Calculated net spin moment per atom and mean nearest-neighbour distance of crystals that contain nickel

The net spin moment per atom and mean nearest-neighbour distance of 6 crystals that contain nickel are shown below. They were computed with VASP 6.6.1 at the MS2 level.

| crystal | structure | net moment per atom (μB) | mean nearest-neighbour distance (Å) |
|---|---|---|---|
| CoNiSiGe | P4mm | 0.200 | 2.422 |
| MnNi3 | Cu3Au type | 1.367 | 2.490 |
| CdNi2Ru | Heusler | 0.586 | 2.583 |
| FeNi | R-3m | 1.685 | 2.484 |
| Fe5Co3NiPt | P4mm | 2.115 | 2.452 |
| Ni3Pt | Cu3Au type | 0.692 | 2.546 |

The net spin moment per atom does not follow the mean nearest-neighbour distance in any clear way here. The mean nearest-neighbour distance of CdNi2Ru is 2.583 Å. This is the largest value in the table. The mean nearest-neighbour distance of CoNiSiGe is the smallest, at 2.422 Å.